This table gives the mean nearest-neighbour distance and density of 11 crystals of three elements. The values come from PBE+D3(BJ) calculations run in GPAW 26.7.0. The mean atomic mass was taken from the formula, not from the calculations.

```
crystal          mean atomic mass (u)  mean nearest-neighbour distance (Å)  density (g/cm³)
NbBiI (P3m1)                    142.9                                 2.87            8.854
In2BiF (P4/nmm)                 114.4                                 2.80            7.468
ReMoSe4 (Pmma)                   99.7                                 2.51            8.532
Zr3TaSe8 (P2/m)                  90.5                                 2.64            6.476
ScInSe3 (P3m1)                   79.3                                 2.60            5.055
SnPBr (P3m1)                     76.5                                 2.70            4.848
CdSnS3 (R3m)                     65.5                                 2.56            5.037
Ga4SeS3 (P-3m1)                  56.8                                 2.39            4.196
TiVS4 (P2/m)                     37.8                                 2.36            3.722
ZnSiN2 (P3m1)                    30.4                                 1.78            4.793
InB7P8 (P-6m2)                   27.4                                 1.90            2.732
```

As a rule, a higher mean atomic mass comes with a larger mean nearest-neighbour distance. The trend is clear but not strict. ReMoSe4 and SnPBr form an exception. The mean atomic mass of ReMoSe4 is 99.7 u, against 76.5 u for SnPBr. The mean nearest-neighbour distance of ReMoSe4 is 2.51 Å, which is smaller than the 2.70 Å of SnPBr. The mean nearest-neighbour distance ranges from 1.78 Å for ZnSiN2 to 2.87 Å for NbBiI.